### Calculated density of states near the Fermi level, formation energy, minimum optical phonon frequency and maximum zone-centre phonon frequency without LO shift of crystals of space group Cmcm

The table lists the calculated density of states near the Fermi level, formation energy, minimum optical phonon frequency and maximum zone-centre phonon frequency without LO shift of 10 crystals of space group Cmcm, obtained at the r2SCAN level with VASP.

```
crystal  DOS within 0.2 eV of the Fermi level (states/eV per atom)  formation energy (eV/atom)  min. optical phonon at Γ (cm⁻¹)  max. phonon at Γ, no LO shift (cm⁻¹)
YbSi                                                           0.3                      -0.693                               84                                 391.8
CaSi                                                           0.4                      -0.603                              152                                 378.8
MgAg                                                           0.3                      -0.156                               44                                 226.0
ZrGe2                                                          0.3                      -0.631                              100                                 251.7
ZrPb2                                                          0.4                      -0.151                               43                                 153.8
TiSi2                                                          0.2                      -0.545                              199                                 475.7
TiSi                                                           0.4                      -0.795                              194                                 460.6
MoB                                                            0.4                      -0.507                              201                                 697.5
HfSi                                                           0.2                      -0.850                              118                                 417.6
ZrSi                                                           0.3                      -0.983                              160                                 398.9
```

Among these crystals, MoB had the highest maximum zone-centre phonon frequency without LO shift, at 697.5 cm⁻¹, and ZrPb2 the lowest, at 153.8 cm⁻¹. Crystals with a higher minimum optical phonon frequency mostly had a higher maximum zone-centre phonon frequency without LO shift as well. Not every pair followed this tendency. CaSi had the higher minimum optical phonon frequency (152 cm⁻¹ against 84 cm⁻¹ for YbSi), yet its maximum zone-centre phonon frequency without LO shift was lower: 378.8 cm⁻¹ against 391.8 cm⁻¹. The 3 crystals that contain zirconium had a mean maximum zone-centre phonon frequency without LO shift of 268.1 cm⁻¹, the rest one of 435.4 cm⁻¹. The minimum optical phonon frequency hardly separated TiSi2 from MoB (199 cm⁻¹ against 201 cm⁻¹). The maximum zone-centre phonon frequency without LO shift did, at 475.7 cm⁻¹ against 697.5 cm⁻¹.